# Table of formation energy and band gap for crystals of three elements

I used VASP with r2SCAN to calculate the formation energy and band gap of 11 crystals of three elements, and the table lists the results. I obtained the mean atomic mass from the formula, not from the calculations.

```json
[
  {"crystal": "Ge2SiN4 (spinel)", "formation energy (eV/atom)": -0.3815, "band gap (eV)": 2.234, "mean atomic mass (u)": 33},
  {"crystal": "Sc2GaN3 (P3m1)", "formation energy (eV/atom)": -1.4639, "band gap (eV)": 2.645, "mean atomic mass (u)": 34},
  {"crystal": "Ba2NiF6 (I4/mmm)", "formation energy (eV/atom)": -3.5720, "band gap (eV)": 2.504, "mean atomic mass (u)": 50},
  {"crystal": "BaPdO3 (P6_3/mmc)", "formation energy (eV/atom)": -1.6867, "band gap (eV)": 1.743, "mean atomic mass (u)": 58},
  {"crystal": "TaMo2N3 (R32)", "formation energy (eV/atom)": -0.7478, "band gap (eV)": 0.000, "mean atomic mass (u)": 69},
  {"crystal": "TiCoSb (half-Heusler)", "formation energy (eV/atom)": -0.6796, "band gap (eV)": 1.183, "mean atomic mass (u)": 76},
  {"crystal": "YAl3Sb4 (Pmm2)", "formation energy (eV/atom)": -0.1529, "band gap (eV)": 0.000, "mean atomic mass (u)": 82},
  {"crystal": "MgPb3S4 (R-3m)", "formation energy (eV/atom)": -0.8733, "band gap (eV)": 0.620, "mean atomic mass (u)": 97},
  {"crystal": "Pt2WSi3 (Pmc2_1)", "formation energy (eV/atom)": -0.5530, "band gap (eV)": 0.000, "mean atomic mass (u)": 110},
  {"crystal": "Ge3Sn2Pb3 (P3m1)", "formation energy (eV/atom)": 0.2318, "band gap (eV)": 0.000, "mean atomic mass (u)": 135},
  {"crystal": "Cs2PtI6 (Fm-3m)", "formation energy (eV/atom)": -1.1346, "band gap (eV)": 0.739, "mean atomic mass (u)": 136}
]
```

The table shows a general trend of smaller band gaps in crystals with higher mean atomic masses. Cs2PtI6 does not fit this tendency: its mean atomic mass is higher than that of TaMo2N3 (136 u against 69 u), yet its band gap is larger (0.739 eV against 0.000 eV).